Degree of spin polarisation near the Fermi level, density of states near the Fermi level and maximum atomic spin moment of crystals that contain nickel: calculated values

The degree of spin polarisation near the Fermi level, density of states near the Fermi level and maximum atomic spin moment of 9 crystals that contain nickel are given below. These values come from calculations with WC in GPAW. The crystal structures were relaxed beforehand with PBEsol.

| crystal | structure | degree of spin polarisation (%) | DOS within 0.2 eV of the Fermi level (states/eV per atom) | max. spin moment of an atom (μB) |
|---|---|---|---|---|
| MnFe2Ni3 | P2/m | 25 | 1.01 | 2.409 |
| Fe2CoNi | I4/mmm | 9 | 1.28 | 2.409 |
| Al4CoNiPd2 | I4mm | 8 | 0.52 | 0.379 |
| AlCoNiIr | Pmmm | 24 | 1.24 | 0.998 |
| CoNi3B2 | Fmm2 | 15 | 0.72 | 0.556 |
| CoNiRu | I4mm | 4 | 1.46 | 0.760 |
| FeCo3Ni3Pd | P-4m2 | 67 | 1.12 | 2.568 |
| AlFeNiIr | Pmmm | 53 | 0.86 | 2.638 |
| LaInNi2O6 | R3 | 16 | 0.38 | 0.357 |

The degree of spin polarisation near the Fermi level and the maximum atomic spin moment go roughly hand in hand here. A higher degree of spin polarisation near the Fermi level generally comes with a larger maximum atomic spin moment. An exception to the trend: LaInNi2O6 has a higher degree of spin polarisation near the Fermi level than CoNiRu (16 % against 4 %), but a smaller maximum atomic spin moment (0.357 μB against 0.760 μB). The largest maximum atomic spin moment in the table belongs to AlFeNiIr, at 2.638 μB. The smallest belongs to LaInNi2O6, at 0.357 μB.